Results for crystals that contain sulfur: Fermi velocity, formation energy and density

This table holds calculated Fermi velocity, formation energy and density for 8 crystals that contain sulfur. The method was PBE, run in VASP. Unlike the other columns, the mean atomic mass is fixed by the formula. It was not calculated.

| crystal | mean Fermi velocity (×10⁵ m/s) | formation energy (eV/atom) | mean atomic mass (u) | density (g/cm³) |
|---|---|---|---|---|
| TiAgS2 (R3m) | 3.356 | -0.824 | 55 | 5.134 |
| MnCuS2 (R-3m) | 5.907 | -0.356 | 46 | 4.885 |
| CdCuS2 (R3m) | 3.600 | -0.317 | 60 | 4.611 |
| Mn2TeS (R3m) | 1.783 | -0.237 | 67 | 4.229 |
| GaTlSeS (P4/mmm) | 8.441 | -0.230 | 96 | 6.797 |
| CuBiS2 (R3m) | 3.485 | -0.103 | 84 | 5.797 |
| AuSbS2 (C2/m) | 7.898 | 0.002 | 96 | 7.224 |
| ZnSnS2 (P4/mmm) | 6.881 | 0.003 | 62 | 5.396 |

The Fermi velocity is highest for GaTlSeS and lowest for Mn2TeS. The values are 8.441 ×10⁵ m/s and 1.783 ×10⁵ m/s. In most pairs of crystals, the one with the higher Fermi velocity also has the higher density. MnCuS2 and CuBiS2 break the tendency. With 5.907 ×10⁵ m/s, the Fermi velocity of MnCuS2 is higher than the 3.485 ×10⁵ m/s of CuBiS2. Its density, 4.885 g/cm³, is lower than the 5.797 g/cm³ of CuBiS2.